Calculations with revPBE+D3(BJ), carried out in CP2K 2026.2, yielded the ionisation energy, band gap and electron affinity of the 6 single layers that contain selenium shown in the table. The crystal structures had previously been relaxed with PBE+D3(BJ).

| crystal | ionisation energy (eV) | band gap (eV) | electron affinity (eV) |
|---|---|---|---|
| GeSnSe4 | 5.80 | 0.288 | 5.51 |
| GaSe | 5.77 | 2.094 | 3.68 |
| In6Te2Se3S | 5.71 | 1.625 | 4.10 |
| BiSbSe3 | 5.58 | 0.892 | 4.69 |
| GeAsSe | 5.55 | 1.934 | 3.62 |
| BiSb3Te4Se2 | 4.98 | 0.780 | 4.20 |

Crystals with a larger band gap tend to have a smaller electron affinity. The tendency is not followed by GaSe and GeAsSe. Although the band gap of GaSe is larger (2.094 eV against 1.934 eV), its electron affinity is larger than that of GeAsSe (3.68 eV against 3.62 eV). Values of band gap extend from 0.288 eV, calculated for GeSnSe4, up to 2.094 eV, calculated for GaSe.